**Calculated mean nearest-neighbour distance and density of crystals of four elements**

This table contains calculated values of mean nearest-neighbour distance and density for 8 crystals of four elements. All calculations were done in VASP 6.6.1 using SG4.

```
crystal	structure	mean nearest-neighbour distance (Å)	density (g/cm³)
Cd2GeSnP4	Aem2	2.3868	4.76
ZrZnCu2Se4	I-42m	2.4207	5.54
Al3NiCuPt	Amm2	2.5265	8.30
CdCu2SiO4	Pmn2_1	1.7966	5.87
MgZnCd2Te4	Amm2	2.7140	5.29
In3AgP2Se2	P-4m2	2.5640	5.31
MgGa2SiAs4	Aem2	2.4020	4.45
Cu2HgSiO4	Pmn2_1	1.8061	7.37
```

With 2.7140 Å, MgZnCd2Te4 has the largest mean nearest-neighbour distance in the table, while CdCu2SiO4 has the smallest, 1.7966 Å. No clear relation between the mean nearest-neighbour distance and the density can be seen in this table.